# Calculated net spin moment per atom and density of states near the Fermi level for films that contain copper

The table lists the net spin moment per atom and density of states near the Fermi level of 6 films that contain copper, as calculated with RPBE in VASP. Relaxation of the crystal structures had been carried out with PBEsol in advance.

```
crystal             crystal structure                    film  net moment per atom (μB)  DOS within 0.2 eV of the Fermi level (states/eV per atom)
CoCu3(110)                     P4/mmm                   7.0 Å                     0.426                                                       0.65
Mn2FeCuPd2Si2(110)                  –  8 Å, Cu at the surface                     1.148                                                       0.48
CoCu(11-20)                   WC type                   6.1 Å                     0.844                                                       1.05
CoCu2(110)                     I4/mmm                   8.7 Å                     0.556                                                       0.80
Co2Cu2Ag(001)                    C2/m                   4.3 Å                     0.794                                                       0.85
NiCu(10-10)                      R-3m                   5.0 Å                     0.186                                                       1.04
```

Sorting by the density of states near the Fermi level does not bring the net spin moment per atom into any recognisable order.